Listed below are 11 crystals of space group I-42d together with their band gap, elastic constant C12 and Debye temperature. These quantities were computed with PBEsol, and the calculations were run in the unnamed code. Band gaps from PBEsol are, as a rule, somewhat smaller than the measured ones.

<table>
<tr><th>crystal</th><th>band gap (eV)</th><th>C12 (GPa)</th><th>elastic Debye temperature (K)</th></tr>
<tr><td>In2BiAs</td><td>0.00</td><td>36</td><td>179.6</td></tr>
<tr><td>InCuSe2</td><td>0.00</td><td>54</td><td>229.4</td></tr>
<tr><td>BePbN2</td><td>0.22</td><td>115</td><td>446.5</td></tr>
<tr><td>GaCuTe2</td><td>0.34</td><td>45</td><td>234.4</td></tr>
<tr><td>ScCuSe2</td><td>1.06</td><td>58</td><td>160.3</td></tr>
<tr><td>Al2GeSe</td><td>1.14</td><td>49</td><td>337.8</td></tr>
<tr><td>AlInP2</td><td>1.57</td><td>59</td><td>377.6</td></tr>
<tr><td>LiInS2</td><td>2.17</td><td>31</td><td>256.0</td></tr>
<tr><td>LiGaS2</td><td>2.99</td><td>31</td><td>332.3</td></tr>
<tr><td>MgSiN2</td><td>3.37</td><td>96</td><td>833.4</td></tr>
<tr><td>CO2</td><td>7.65</td><td>-21</td><td>1051.2</td></tr>
</table>

Crystals with a higher Debye temperature generally have a larger band gap as well, although the relation is not strict. BePbN2 and LiInS2 do not follow the tendency. The Debye temperature is 446.5 K for BePbN2 and 256.0 K for LiInS2, so higher for BePbN2, while the band gap of BePbN2 (0.22 eV) is smaller than that of LiInS2 (2.17 eV). In the comparison of InCuSe2 with ScCuSe2, the expected relation is again not observed: InCuSe2 shows the higher Debye temperature (229.4 K versus 160.3 K), and yet its band gap of 0.00 eV is smaller than the value of 1.06 eV for ScCuSe2.